Calculations with PET-MAD-S 1.6 in UPET gave the outward shift of the neighbours, defect formation energy and maximum shift of a host atom for 9 point defects in crystals that contain aluminium, which are tabulated below.

| crystal | crystal structure | defect | mean outward shift of neighbours (Å) | defect formation energy (eV) | max. shift of a host atom (Å) |
|---|---|---|---|---|---|
| MgAl2Se2S2 | I4_1md | Al vacancy, cell of 27 atoms | 0.08 | 5.6 | 0.210 |
| Al2GaAs2P | P3m1 | Al-on-P antisite, cell of 24 atoms | 0.12 | 4.5 | 0.141 |
| Sc3Al2N5 | C2/m | N vacancy (next to 3 Al and 3 Sc), cell of 29 atoms | 0.02 | 4.3 | 0.056 |
| Zr6AlSn | Pm-3 | Zr-on-Sn antisite, cell of 32 atoms | 0.01 | 2.1 | 0.033 |
| AlMo6Si | Pm-3 | Mo-on-Al antisite, cell of 32 atoms | 0.01 | 1.8 | 0.019 |
| TaNbAl6 | C2/m | Ta-on-Al antisite (next to 8 Al, 2 Nb and 2 Ta), cell of 24 atoms | 0.01 | 1.1 | 0.076 |
| AlIn2P3 | P-3m1 | In-on-P antisite (next to 6 In), cell of 24 atoms | 0.17 | 1.0 | 0.173 |
| AlGa2InO6 | Cm | In-on-Ga antisite (site 2 of 2), cell of 30 atoms | 0.21 | 0.9 | 0.481 |
| Al6Ag | C2/m | Ag-on-Al antisite (next to 2 Ag and 10 Al), cell of 28 atoms | 0.01 | 0.0 | 0.036 |

The maximum shift of a host atom ranged from 0.019 Å for the Mo-on-Al antisite in AlMo6Si to 0.481 Å for the In-on-Ga antisite in AlGa2InO6. Across the table, the outward shift of the neighbours and the maximum shift of a host atom mostly increased together. One deviation concerned the Al-on-P antisite in Al2GaAs2P and the Al vacancy in MgAl2Se2S2. Although the Al-on-P antisite in Al2GaAs2P had the larger outward shift of the neighbours, with 0.12 Å against 0.08 Å, its maximum shift of a host atom (0.141 Å) was smaller than that of the Al vacancy in MgAl2Se2S2 (0.210 Å).